The table lists the minimum direct gaps of 10 crystals of space group P2/c that contain oxygen, calculated with HSE06@PBE in GPAW 26.7.0. Relaxed structures from r2SCAN served as input for the calculations reported here. No calculation is required for the mean atomic mass, which is fixed by the formula.

| crystal | mean atomic mass (u) | minimum direct gap (eV) |
|---|---|---|
| Na3BiO4 | 43 | 2.7 |
| ZnTeO4 | 43 | 3.0 |
| WGeO4 | 53 | 3.4 |
| AlAgW2O8 | 53 | 4.2 |
| MgWO4 | 45 | 5.2 |
| TaInO4 | 60 | 5.6 |
| LuNbO4 | 55 | 5.7 |
| TaAlO4 | 45 | 5.8 |
| LuTaO4 | 70 | 6.4 |
| YTaO4 | 56 | 6.4 |

A mean minimum direct gap of 6.0 eV is obtained for the 4 crystals that contain tantalum, compared with 4.0 eV for the others. Crystals with a larger minimum direct gap tend to have a higher mean atomic mass as well. One deviation is found for MgWO4 and WGeO4. The minimum direct gap is 5.2 eV for MgWO4 and 3.4 eV for WGeO4, while the mean atomic mass is 45 u and 53 u, so the mean atomic mass of MgWO4 is lower despite its larger minimum direct gap.